For 17 crystals that contain rhodium I calculated the mean nearest-neighbour distance and formation energy with PET-MAD-S 1.6, running the calculations in UPET 0.3.1. The table lists the results.

\begin{tabular}{lrrr}
\hline
crystal & structure & mean nearest-neighbour distance (Å) & formation energy (eV/atom) \\
\hline
Al2RhRu & Pm & 2.57 & -0.991 \\
ZnRh2Ge3 & Fmm2 & 2.57 & -0.258 \\
Cu3Rh & Cu3Au type & 2.58 & 0.027 \\
RhF3 & R-3c & 1.98 & -1.821 \\
CdRh2Ge3 & Fmm2 & 2.62 & -0.192 \\
NbRh & P4/mmm & 2.78 & -0.446 \\
NaLuRhSb & P4\_222 & 2.89 & -0.488 \\
CuRh3 & Cu3Au type & 2.66 & 0.083 \\
Nb3Rh & Pm-3n & 2.65 & -0.307 \\
Cu2Rh & CdI2 type & 2.55 & 0.040 \\
CuAgRhIr & P3m1 & 2.65 & 0.142 \\
BaRh2Sb2 & I4/mmm & 2.80 & -0.777 \\
Rh2IrSn & I4/mmm & 2.76 & -0.156 \\
NaLuRhSb & P-42m & 2.92 & -0.526 \\
Li2Ga4PtRh & R-3m & 2.60 & -0.628 \\
BaRh2P2 & I4/mmm & 2.56 & -1.112 \\
Rh9Mo & P-6m2 & 2.68 & -0.019 \\
\hline
\end{tabular}

Across this table, the formation energy shows no clear dependence on the mean nearest-neighbour distance. For the 4 crystals that contain copper, the formation energy averages 0.073 eV/atom, against −0.594 eV/atom for the remaining ones. For Al2RhRu I get a mean nearest-neighbour distance of 2.57 Å and for Cu3Rh one of 2.58 Å, nearly the same. The formation energy, however, is −0.991 eV/atom for Al2RhRu and 0.027 eV/atom for Cu3Rh.